Density of states near the Fermi level, density and volume per atom of crystals of two elements

The table below lists the density of states near the Fermi level, density and volume per atom of 8 crystals of two elements, which we calculate with PBE+D3 in CP2K 2026.2. The formula gives the mean atomic mass, so no calculation enters it.

| crystal | structure | DOS within 0.2 eV of the Fermi level (states/eV per atom) | density (g/cm³) | volume per atom (Å³) | mean atomic mass (u) |
|---|---|---|---|---|---|
| Au2Bi | P6_3/mmc | 0.362 | 15.223 | 21.922 | 201 |
| LiAu | CsCl type | 0.265 | 12.054 | 14.044 | 102 |
| LuIn3 | Cu3Au type | 0.412 | 9.028 | 23.884 | 130 |
| KAu2 | P6/mmm | 0.205 | 8.897 | 26.942 | 144 |
| InCu | CsCl type | 0.402 | 8.560 | 17.301 | 89 |
| BaC2 | P6/mmm | 0.244 | 7.133 | 12.520 | 54 |
| BaAs2 | P6/mmm | 0.476 | 5.619 | 28.288 | 96 |
| Ca2O | R-3m | 0.262 | 2.478 | 21.474 | 32 |

For density, the values run between 2.478 g/cm³ for Ca2O and 15.223 g/cm³ for Au2Bi. As a rule, where the density is higher, the mean atomic mass is higher too.

Compare LiAu with KAu2: LiAu has the higher density, 12.054 g/cm³ against 8.897 g/cm³, while its mean atomic mass of 102 u is lower than the 144 u of KAu2. With a volume per atom of 26.942 Å³ against 14.044 Å³, KAu2 spreads its mass over more space than LiAu does. That is why it is less dense even with the heavier atoms. A mean density of 12.058 g/cm³ holds for the 3 crystals that contain gold, against 6.564 g/cm³ for the remaining ones.